# Distance to the site's neighbours and change in volume per atom for a set of chlorine-doped crystals

For 8 chlorine-doped crystals, the distance to the site's neighbours and change in volume per atom were calculated in SevenNet at the SevenNet-0 level and are listed below.

```
crystal	crystal structure	defect	mean distance to neighbours (Å)	change in volume (%)
TaNb3O8	Cmmm	Cl-doped, cell of 24 atoms	2.55	4.2
GaInO3	R-3	Cl-doped, cell of 40 atoms	2.45	3.2
CrCuS2	R3m	Cl-doped, cell of 28 atoms	2.80	1.7
MgPt5P	P4/mmm	Cl-doped, cell of 28 atoms	2.59	1.4
Mn6Ni16P7	Fm-3m	Cl-doped, cell of 29 atoms	2.31	1.3
Cu3AsS4	P-43m	Cl-doped, cell of 32 atoms	2.55	1.3
Cd3TeSe2	Cmc2_1	Cl-doped, cell of 36 atoms	2.90	0.6
Ta2O5	Cmmm	Cl-doped, +1.5% biaxial strain in the (001) plane, cell of 28 atoms	2.49	-0.5
```

Of all entries, Cl-doped Cd3TeSe2 has the largest distance to the site's neighbours at 2.90 Å, while Cl-doped Mn6Ni16P7 has the smallest at 2.31 Å. Across these crystals, change in volume per atom shows no clear dependence on distance to the site's neighbours.